## Calculated density and mean nearest-neighbour distance for crystals that contain barium

The table below covers 8 crystals that contain barium. The density and mean nearest-neighbour distance in it were calculated with PBEsol, using VASP 6.6.1. The mean atomic mass is set by the formula alone, and the calculations don't enter into it.

```
crystal,density (g/cm³),mean atomic mass (u),mean nearest-neighbour distance (Å)
BaTe2 (I4/mcm),5.8,131,3.0462
BaS (zinc blende),3.4,85,3.0033
BaMnSb2 (I4/mmm),6.2,109,3.0010
Ba5NaCaLiN2 (Amm2),3.4,78,2.8652
Ba2SO (Pnnm),5.1,81,2.7417
BaHfS2 (R3m),5.3,95,2.5473
BaMn2P2 (P-3m1),5.6,62,2.4212
Ba2Zr2Ti3O12 (R-3),5.5,42,1.9987
```

A crystal with a higher mean atomic mass here usually also has a larger mean nearest-neighbour distance, though it isn't a strict rule. Against the trend, BaHfS2 has a higher mean atomic mass than Ba5NaCaLiN2, 95 u against 78 u, and a mean nearest-neighbour distance that is smaller, 2.5473 Å against 2.8652 Å. For mean nearest-neighbour distance, the two ends are BaTe2 at 3.0462 Å and Ba2Zr2Ti3O12 at 1.9987 Å.